## Band gap, effective hole mass, volume per atom and maximum zone-centre phonon frequency without LO shift across crystals of space group P3m1 that contain sulfur

For 8 crystals of space group P3m1 that contain sulfur, the band gap, effective hole mass, volume per atom and maximum zone-centre phonon frequency without LO shift were computed at the PBEsol level with the unnamed code. The table gives the results.

```
crystal       band gap (eV)  hole mass (mₑ)  volume per atom (Å³)  max. phonon at Γ, no LO shift (cm⁻¹)
Pb2SeS                 1.07           0.253                33.208                                155.33
Zn2Pb2TeSe2S           0.54           0.503                29.422                                288.63
Zn2Pb2SeS3             0.63           0.675                26.225                                307.39
Mg2Cd4SeS5             0.94           0.382                24.530                                369.22
Mg2ZnCdS4              1.92           0.571                22.239                                390.95
MgZn3TeS3              0.32           0.271                22.119                                362.06
Zn3PbS4                0.67           0.592                22.119                                333.99
Be2CdHgS4              0.88           0.537                19.206                                613.69
```

The table shows a tendency for the volume per atom to drop as the maximum zone-centre phonon frequency without LO shift rises. Mg2Cd4SeS5 and Zn3PbS4 go against this tendency. Mg2Cd4SeS5 has the higher maximum zone-centre phonon frequency without LO shift (369.22 cm⁻¹ against 333.99 cm⁻¹), yet its volume per atom, 24.530 Å³, is larger than that of Zn3PbS4, 22.119 Å³. Of all entries, Pb2SeS has the largest volume per atom, 33.208 Å³, and Be2CdHgS4 the smallest, 19.206 Å³. With PBEsol, calculated band gaps usually fall below measured values.